Here we have 7 crystals of space group Imma that contain oxygen, and the table gives their lattice thermal conductivity at 300 K, lattice parameter c and lattice parameter b as we calculate them with PBEsol in the unnamed code.

<table>
<tr><th>crystal</th><th>lattice thermal conductivity at 300 K (W/(m K))</th><th>c (Å)</th><th>b (Å)</th></tr>
<tr><td>Cd2SnO4</td><td>8</td><td>9.43</td><td>6.4716</td></tr>
<tr><td>GaInCdO4</td><td>11</td><td>8.92</td><td>6.4045</td></tr>
<tr><td>Ca2SnO4</td><td>12</td><td>9.46</td><td>6.6393</td></tr>
<tr><td>Zn2SnO4</td><td>12</td><td>8.67</td><td>6.2425</td></tr>
<tr><td>InGaZnO4</td><td>13</td><td>8.64</td><td>6.1806</td></tr>
<tr><td>MgGaInO4</td><td>15</td><td>8.67</td><td>6.1991</td></tr>
<tr><td>Mg2SnO4</td><td>22</td><td>8.62</td><td>6.2299</td></tr>
</table>

The table shows a clear tendency. Crystals whose lattice thermal conductivity at 300 K is higher mostly have a lattice parameter c that is smaller. Compare Ca2SnO4 with GaInCdO4. With 12 W/(m K) against 11 W/(m K), Ca2SnO4 has the higher lattice thermal conductivity at 300 K, yet its lattice parameter c of 9.46 Å comes out larger than the 8.92 Å we find for GaInCdO4. Mg2SnO4 has the highest lattice thermal conductivity at 300 K in the table, 22 W/(m K), and Cd2SnO4 has the lowest, 8 W/(m K).